I computed the distance to the site's neighbours, change in volume per atom and substitution energy for 9 point defects in crystals that contain lithium with PET-OMat-S, using UPET, and collect the results in the following table.

```
crystal     crystal structure                                                               defect  mean distance to neighbours (Å)  change in volume (%)  substitution energy (eV)
LiH                      R-3m  Zn-doped, −2.4% biaxial strain in the (111) plane, cell of 32 atoms                            1.888                   0.0                     2.363
LiSi2N3                Cmc2_1                                           Sb-doped, cell of 36 atoms                            1.983                   3.3                     5.748
Li2Ta2PbO7             I4/mmm                                           Zn-doped, cell of 24 atoms                            2.039                   1.0                     2.683
Li3BS3                   Pnma                                           Si-doped, cell of 28 atoms                            2.138                   1.7                     0.743
NaLiTa2O6                  R3                                           Cd-doped, cell of 40 atoms                            2.403                   1.8                     2.853
NaLiSn4As4               P2/m                                           Ga-doped, cell of 30 atoms                            2.465                   0.1                     0.143
Li2BrCl                  Imma                                            S-doped, cell of 32 atoms                            2.471                   1.1                     2.200
Li2MgSi                 P-43m                                           Pt-doped, cell of 32 atoms                            2.573                  -1.2                    -0.988
LiCdPt6                P4/mmm                                           Ni-doped, cell of 32 atoms                            2.766                  -1.6                     0.492
```

Crystals with a higher substitution energy mostly have a larger change in volume per atom as well. The tendency does not hold for Zn-doped LiH and Si-doped Li3BS3: although the substitution energy of Zn-doped LiH (2.363 eV) is higher than that of Si-doped Li3BS3 (0.743 eV), the change in volume per atom of Zn-doped LiH (0.0 %) is smaller than that of Si-doped Li3BS3 (1.7 %). I treat the defects as neutral and take the pure elements as the source and sink of exchanged atoms.